For 9 crystals that contain molybdenum, maximum zone-centre phonon frequency without LO shift, Fermi velocity and volume per atom were computed with r2SCAN, using the unnamed plane-wave code, and are collected below.

\begin{tabular}{lrrrr}
\hline
crystal & structure & max. phonon at Γ, no LO shift (cm⁻¹) & mean Fermi velocity (×10⁵ m/s) & volume per atom (Å³) \\
\hline
AgMo3 & Cu3Au type & 236.63 & 6.9 & 15.70 \\
Mo2AsP & P-6m2 & 414.63 & 5.9 & 15.25 \\
TiMo3 & Immm & 301.93 & 5.1 & 15.62 \\
ZrMoN2 & P4/mmm & 490.04 & 4.9 & 11.07 \\
TiMo2 & I4/mmm & 273.96 & 4.9 & 15.70 \\
Mo2SiC & P-6m2 & 595.07 & 4.5 & 12.48 \\
NbVMo & I4mm & 258.81 & 4.4 & 15.56 \\
WMoN & R3m & 631.34 & 4.0 & 12.01 \\
AlRu2Mo & Heusler & 317.79 & 2.6 & 14.05 \\
\hline
\end{tabular}

Set side by side, volume per atom and maximum zone-centre phonon frequency without LO shift mostly run against each other, a larger volume per atom going with a lower maximum zone-centre phonon frequency without LO shift. Compared with AlRu2Mo, Mo2AsP has a larger volume per atom, 15.25 Å³ against 14.05 Å³, and nevertheless a higher maximum zone-centre phonon frequency without LO shift, 414.63 cm⁻¹ against 317.79 cm⁻¹.